We report calculated Young's modulus and elastic constant C44 for 8 crystals that contain germanium. Calculations used PBEsol in VASP 6.6.1.

```
crystal           Young's modulus (GPa)  C44 (GPa)
Co4Si3Ge (R3)                     297.5      114.7
TlAgGeF6 (F-43m)                   21.7        4.2
Si3Ge (R-3m)                      143.3       53.0
LiGeBSe4 (I-4)                     44.5       26.5
WMoSiGe (P3m1)                    283.3      196.0
Si7Ge (P3m1)                      146.4       46.7
MgGeS3 (R-3)                       88.2       29.2
CsGeF3 (R3c)                       12.5        4.2
```

A higher Young's modulus is mostly accompanied by a higher elastic constant C44. For Co4Si3Ge and WMoSiGe the trend does not hold: Co4Si3Ge has the higher Young's modulus (297.5 GPa, 283.3 GPa for WMoSiGe), and its elastic constant C44 of 114.7 GPa is lower than the 196.0 GPa of WMoSiGe. Crystals that contain silicon (4 in total) show a mean Young's modulus of 217.6 GPa, compared with 41.7 GPa for the others. Among the listed crystals, Young's modulus is highest for Co4Si3Ge (297.5 GPa) and lowest for CsGeF3 (12.5 GPa). The synthesisability of these crystals is outside the scope of such calculations. Some have not been prepared and are known only theoretically.